Calculations with PBE+D3, performed in CP2K, provide the lattice parameter a and formation energy of the 9 crystals with the wurtzite structure tabulated below.

| crystal | a (Å) | formation energy (eV/atom) |
|---|---|---|
| HgTe | 4.65 | -0.086 |
| CdTe | 4.63 | -0.417 |
| GeSn | 4.38 | 0.065 |
| InAs | 4.34 | -0.230 |
| InP | 4.19 | -0.253 |
| LuS | 3.94 | -1.487 |
| ZnO | 3.28 | -1.454 |
| GaN | 3.21 | -0.572 |
| BP | 3.18 | -0.493 |

The formation energy and the lattice parameter a show a broad tendency to go together. Crystals with a higher formation energy mostly also have a larger lattice parameter a. A counterexample is provided by BP and LuS. The former has the higher formation energy, -0.493 eV/atom as opposed to -1.487 eV/atom, but the smaller lattice parameter a, 3.18 Å as opposed to 3.94 Å. The crystals GeSn and LuS mark the two ends of the range in formation energy, with 0.065 eV/atom and -1.487 eV/atom, respectively.